## Table of densities of states near the Fermi level for crystals that contain molybdenum

The values of densities of states near the Fermi level in this table are calculated, not measured. They come from WC runs in Elk for 12 crystals that contain molybdenum. The crystal structures had been relaxed with PBEsol before these calculations. Mean atomic masses are taken from the formulas.

| crystal | DOS within 0.2 eV of the Fermi level (states/eV per atom) | mean atomic mass (u) |
|---|---|---|
| NbMo (Cmmm) | 0.60 | 94 |
| NbMo2CN2 (P-6m2) | 0.29 | 54 |
| NiRu2Mo (P-6m2) | 1.30 | 89 |
| TaCo4Mo (F-43m) | 1.72 | 85 |
| Mo6Si2Ge (P-62m) | 0.59 | 78 |
| TiMoC2 (P4/mmm) | 0.41 | 42 |
| La2VMoN4 (P-6m2) | 0.37 | 60 |
| WMoN2 (Pmc2_1) | 0.41 | 77 |
| TiMoN (I-4m2) | 0.54 | 53 |
| BaMoO3 (cubic perovskite) | 0.36 | 56 |
| MoN (WC type) | 0.54 | 55 |
| TaMoN (P3m1) | 0.61 | 97 |

A higher mean atomic mass usually goes with a higher density of states near the Fermi level here. This is a tendency, not a strict rule. La2VMoN4 has a higher mean atomic mass than TiMoN, at 60 u against 53 u. Yet its density of states near the Fermi level is lower, at 0.37 states/eV per atom against 0.54 states/eV per atom.

The mean density of states near the Fermi level is 0.46 states/eV per atom for the 6 crystals that contain nitrogen. It is 0.83 states/eV per atom for the remaining ones. The density of states near the Fermi level is highest for TaCo4Mo, with 1.72 states/eV per atom. It is lowest for NbMo2CN2, with 0.29 states/eV per atom.